# Computed lattice parameter c and maximum zone-centre phonon frequency without LO shift for a set of crystals of space group P-4m2 that contain nitrogen

Here we look at 12 crystals of space group P-4m2 that contain nitrogen. For each of them the table gives the lattice parameter c and maximum zone-centre phonon frequency without LO shift, calculated with SevenNet-0 in SevenNet 0.13.0.

```
crystal,c (Å),"max. phonon at Γ, no LO shift (cm⁻¹)"
InBN2,4.7522,802.03
GaInN2,4.8491,589.17
TaInN2F2,5.3552,618.35
ScTaN2F2,5.3669,628.62
LuTaN2F2,5.4031,605.37
Cu2NF,5.4813,558.81
YTaN2F2,5.5102,603.62
KVCuN2,6.0055,389.29
KMnCuN2,6.0362,449.71
RbVCuN2,6.2859,376.23
RbInCuN2,6.5298,464.36
CsVCuN2,6.5493,370.42
```

There is a tendency in the table for the maximum zone-centre phonon frequency without LO shift to be lower where the lattice parameter c is larger. An exception is ScTaN2F2. Its lattice parameter c (5.3669 Å) is larger than that of GaInN2 (4.8491 Å), while its maximum zone-centre phonon frequency without LO shift (628.62 cm⁻¹) is higher than that of GaInN2 (589.17 cm⁻¹). A further exception is RbInCuN2 compared with KVCuN2: its lattice parameter c is larger (6.5298 Å against 6.0055 Å), yet its maximum zone-centre phonon frequency without LO shift is higher (464.36 cm⁻¹ against 389.29 cm⁻¹). Calculations of this kind do not tell us whether all of these crystals can actually be made, and some of them exist only on paper.